The net spin moment per atom and density of states near the Fermi level of films that contain tin

For 11 films that contain tin, the net spin moment per atom and density of states near the Fermi level come from calculations with PBE in VASP 6.6.1. The table collects them. The structures used here were relaxed with PBEsol before these calculations were made.

<table>
<tr><th>crystal</th><th>crystal structure</th><th>film</th><th>net moment per atom (μB)</th><th>DOS within 0.2 eV of the Fermi level (states/eV per atom)</th></tr>
<tr><td>CoRu2Sn(110)</td><td>Heusler</td><td>6.5 Å</td><td>0.5</td><td>1.578</td></tr>
<tr><td>Ti9InSn2(0001)</td><td>–</td><td>7 Å, Sn at the surface</td><td>0.6</td><td>1.268</td></tr>
<tr><td>Mn3Sn(0001)</td><td>P6_3/mmc</td><td>8.5 Å</td><td>1.6</td><td>1.052</td></tr>
<tr><td>FeRu2Sn(110)</td><td>Heusler</td><td>8.7 Å</td><td>0.9</td><td>1.016</td></tr>
<tr><td>Fe5Ge3Sn2(10-10)</td><td>–</td><td>7 Å, Sn at the surface</td><td>0.9</td><td>0.885</td></tr>
<tr><td>CoSn(10-10)</td><td>P6/mmm</td><td>10.5 Å</td><td>0.1</td><td>0.833</td></tr>
<tr><td>ZnCo2Sn(110)</td><td>P4/mmm</td><td>8.6 Å</td><td>0.1</td><td>0.824</td></tr>
<tr><td>CoNiAg4Sn2(100)</td><td>–</td><td>9 Å, Co at the surface</td><td>0.2</td><td>0.738</td></tr>
<tr><td>Fe3Sn(0001)</td><td>–</td><td>8 Å, Sn at the surface</td><td>1.7</td><td>0.714</td></tr>
<tr><td>MnNi2Sn(110)</td><td>Heusler</td><td>8.4 Å</td><td>1.1</td><td>0.637</td></tr>
<tr><td>Co3Ru3Si3Ge2Sn(100)</td><td>–</td><td>14 Å, Sn at the surface</td><td>0.1</td><td>0.544</td></tr>
</table>

The mean net spin moment per atom is 0.2 μB for the 5 crystals that contain cobalt, and 1.1 μB for the others. In this table, the density of states near the Fermi level and the net spin moment per atom show no clear relation.